**Calculated Young's modulus and density of crystals that contain yttrium**

Values of Young's modulus and density were computed with PBEsol in the unnamed plane-wave code for 15 crystals that contain yttrium. They are listed below. Values of the mean atomic mass follow from the composition and were not obtained from the calculations.

| crystal | structure | Young's modulus (GPa) | mean atomic mass (u) | density (g/cm³) |
|---|---|---|---|---|
| YAgGe | P-62m | 144 | 90 | 7.5 |
| Lu3YO6 | R3 | 184 | 71 | 8.7 |
| Y2S3 | Pbcn | 68 | 55 | 3.8 |
| Y2ScAg3O6 | C2/m | 93 | 54 | 5.8 |
| YTiTa2O8 | C2 | 171 | 52 | 7.7 |
| YIn2Cu3O6 | C2/m | 93 | 50 | 5.9 |
| Y3InO6 | R3 | 159 | 48 | 5.7 |
| YGaN2 | P4/mmm | 263 | 47 | 6.2 |
| YAlIn2O6 | R3 | 190 | 44 | 6.2 |
| LaYGe2O7 | C2 | 91 | 44 | 5.0 |
| Y2ScAlN4 | R3m | 285 | 38 | 5.3 |
| YB2 | P6/mmm | 368 | 37 | 5.2 |
| YSc2N3 | Immm | 349 | 37 | 5.0 |
| LuYB4C4 | P4/m | 322 | 36 | 6.1 |
| YSc2AlN4 | I4/mmm | 342 | 33 | 4.8 |

The Young's modulus and the mean atomic mass tend to change in opposite directions: crystals with a higher Young's modulus mostly have a lower mean atomic mass. The trend is broken by Lu3YO6 and LaYGe2O7. With 184 GPa, Lu3YO6 has a higher Young's modulus than LaYGe2O7 with 91 GPa, but the mean atomic mass of Lu3YO6 (71 u) is higher than that of LaYGe2O7 (44 u). Averaged over the 4 crystals that contain nitrogen, the Young's modulus is 310 GPa, compared with 171 GPa for the remaining crystals.